# Computed net spin moment per atom, volume per atom and formation energy across crystals of space group Pnma

For 10 crystals of space group Pnma, the table gives the net spin moment per atom, volume per atom and formation energy. These are calculated values, obtained with PBE in VASP. The mean atomic mass is not a calculated result. It follows directly from the chemical formula.

```
crystal     mean atomic mass (u)  net moment per atom (μB)  volume per atom (Å³)  formation energy (eV/atom)
LaCdNi                     103.3                      0.00                  22.3                      -0.343
NbMnAs5                     74.6                      0.40                  18.4                      -0.206
MnP                         43.0                      0.69                  11.9                      -0.649
Sc3CoSi2Ge                  46.1                      0.00                  16.9                      -0.787
Co2NiB                      46.8                      0.64                   9.4                      -0.194
CaNiBi                     102.6                      0.00                  22.5                      -0.460
MnZn3RuSn2                  84.2                      0.37                  17.1                      -0.052
HfCoGe                     103.4                      0.00                  15.2                      -0.667
TaNiSi                      89.2                      0.00                  13.5                      -0.687
MnCoAs                      62.9                      1.04                  12.9                      -0.264
```

A mean net spin moment per atom of 0.62 μB is found for the 4 crystals that contain manganese, against 0.11 μB for the remaining ones. Crystals with a larger net spin moment per atom tend to have a lower mean atomic mass, though the trend has exceptions. There are exceptions, NbMnAs5 among them. Its net spin moment per atom (0.40 μB) is larger than that of Sc3CoSi2Ge (0.00 μB), while its mean atomic mass (74.6 u) is higher than that of Sc3CoSi2Ge (46.1 u).